### Formation energy and volume per atom across a set of crystals that contain boron

None of the values in this table are measured. The formation energy and volume per atom of these 13 crystals that contain boron come from r2SCAN calculations carried out in VASP. One column is not a result of the calculations at all: the mean atomic mass is given by the formula.

\begin{tabular}{lrrrr}
\hline
crystal & structure & mean atomic mass (u) & formation energy (eV/atom) & volume per atom (Å³) \\
\hline
B6AsN5 & Cm & 17.5 & -0.64 & 7.1 \\
ScAl3B4N8 & Pm & 17.6 & -1.15 & 8.7 \\
B2PN & R3m & 16.7 & -0.34 & 8.8 \\
NaBC & P6\_3/mmc & 15.3 & -0.17 & 9.5 \\
V2W2B3C & Cm & 64.3 & -0.43 & 9.5 \\
ScAlBN3 & P-3m1 & 20.8 & -0.76 & 10.3 \\
GaCdB4 & Pmmm & 37.6 & 0.49 & 10.4 \\
Al2InBN4 & P3m1 & 29.5 & -0.82 & 10.5 \\
B2SbN & R3m & 39.3 & 0.76 & 12.2 \\
ZrTaB2 & P4/mmm & 73.4 & -0.58 & 13.2 \\
Ag3BO3 & R32 & 54.6 & -0.99 & 13.3 \\
Ta2NbTl3B2O12 & Amm2 & 64.1 & -2.51 & 13.5 \\
In2B3P5 & Imm2 & 41.7 & -0.10 & 16.3 \\
\hline
\end{tabular}

- A larger volume per atom usually goes with a higher mean atomic mass in this table. This is a tendency, and it has exceptions.
- A counterexample is B2SbN, which has a larger volume per atom than V2W2B3C (12.2 Å³ against 9.5 Å³) and still a mean atomic mass that is lower (39.3 u against 64.3 u).
- Here is a further case. Compare In2B3P5, whose volume per atom is 16.3 Å³, with ZrTaB2, whose volume per atom is 13.2 Å³. Although In2B3P5 has the larger volume per atom, its mean atomic mass of 41.7 u is lower than the 73.4 u found for ZrTaB2.
- The 6 crystals that contain nitrogen have a mean volume per atom of 9.6 Å³. For the others the mean is 12.2 Å³.
- If we sort the table by volume per atom, In2B3P5 comes out on top with 16.3 Å³ and B6AsN5 at the bottom with 7.1 Å³.